Calculated minimum direct gaps are given for 11 crystals of two elements. The calculations were done with LDA in CP2K. A separate method, r2SCAN, was used earlier to relax the structures. The column of mean atomic mass comes from the formula, not from the calculations.

```
crystal     structure  minimum direct gap (eV)  mean atomic mass (u)
Al2O3            C2/m                    4.870                  20.4
TiO2             C2/m                    2.829                  26.6
TiS2             Pbcn                    0.345                  37.3
Sb2O5          P2_1/c                    0.315                  46.2
ZnS               R3m                    1.888                  48.7
Si3Sn            P2/m                    0.281                  50.7
Si5Ge7           P3m1                    0.262                  54.1
CaSe        rock salt                    2.893                  59.5
Ga3Fe        P4_2/mnm                    0.640                  66.3
Rb2Se    antifluorite                    1.982                  83.3
ZnTe           P6_3mc                    1.158                  96.5
```

Of all entries, the minimum direct gap of Al2O3 is largest (4.870 eV). That of Si5Ge7 is smallest (0.262 eV). For these crystals, the mean atomic mass cannot be told from the minimum direct gap. No clear relation is found. Of these crystals, 3 contain oxygen. Their mean minimum direct gap is 2.671 eV. For the others, it is 1.181 eV.